Sheets that contain tin: mean nearest-neighbour distance, energy above the bulk and layer spacing from calculation

We calculated the mean nearest-neighbour distance, energy above the bulk and layer spacing of 7 sheets that contain tin using CHGNet 0.3.0+D3(BJ) as implemented in the chgnet package. The table below collects the values.

```json
[
  {"crystal": "SnO", "form": "3 layers", "mean nearest-neighbour distance (Å)": 2.15, "energy above the bulk (J/m²)": 0.4, "layer spacing (Å)": 5.656},
  {"crystal": "SnS2", "form": "4 layers", "mean nearest-neighbour distance (Å)": 2.58, "energy above the bulk (J/m²)": 0.4, "layer spacing (Å)": 5.762},
  {"crystal": "SnO2", "form": "3 layers", "mean nearest-neighbour distance (Å)": 2.11, "energy above the bulk (J/m²)": 0.4, "layer spacing (Å)": 4.566},
  {"crystal": "SnSe2", "form": "3 layers", "mean nearest-neighbour distance (Å)": 2.73, "energy above the bulk (J/m²)": 0.4, "layer spacing (Å)": 5.950},
  {"crystal": "SnSeS", "form": "2 layers", "mean nearest-neighbour distance (Å)": 2.63, "energy above the bulk (J/m²)": 0.4, "layer spacing (Å)": 5.816},
  {"crystal": "ZrSnS4", "form": "2 layers", "mean nearest-neighbour distance (Å)": 2.56, "energy above the bulk (J/m²)": 0.4, "layer spacing (Å)": 5.690},
  {"crystal": "Zr2PtSnS8", "form": "2 layers", "mean nearest-neighbour distance (Å)": 2.48, "energy above the bulk (J/m²)": 0.5, "layer spacing (Å)": 5.523}
]
```

Crystals with a larger layer spacing mostly had a larger mean nearest-neighbour distance as well. A counterexample came from SnO and Zr2PtSnS8: with 5.656 Å the layer spacing of SnO was larger than the 5.523 Å of Zr2PtSnS8, but its mean nearest-neighbour distance of 2.15 Å was smaller than 2.48 Å.